**Table of volume per atom and density for crystals that contain nitrogen**

The following table contains the volume per atom and density of 14 crystals that contain nitrogen. None of the values are measured. They were obtained from calculations with SevenNet-l3i5 in SevenNet.

```
crystal	volume per atom (Å³)	density (g/cm³)
KN3 (R-3m)	21.45	1.6
LiNO2 (Imm2)	10.82	2.0
ScAl2N3 (P6_3mc)	11.95	3.3
ScAlN2 (C2/m)	10.03	4.1
Si3Ge3N8 (P-6)	11.61	4.2
B2AsN (R3m)	9.59	4.8
ScGa2InN4 (P-42m)	13.45	5.5
In4As3N (P-43m)	25.07	5.8
ScIn3N4 (Cm)	15.71	5.9
CrN (I4/mmm)	8.98	6.1
GeSnN2 (Ima2)	14.59	6.2
TaNbN2 (Pmmn)	10.94	11.5
Hf3InN4 (Pm-3m)	12.06	12.2
HfTaN2 (P-6m2)	11.24	14.3
```

The largest volume per atom in the table belongs to In4As3N (25.07 Å³), while CrN has the smallest (8.98 Å³). The density does not follow the volume per atom in any evident way here. The relation used here is simple: density equals mean atomic mass over volume per atom. A factor of 1.6605 converts the value from u per Å³ to g/cm³. The crystals ScAl2N3 and Hf3InN4 have nearly the same volume per atom (11.95 Å³ and 12.06 Å³), but clearly different values of density (3.3 g/cm³ and 12.2 g/cm³). The 4 crystals that contain indium have a mean volume per atom of 16.57 Å³, compared with 12.12 Å³ for the others.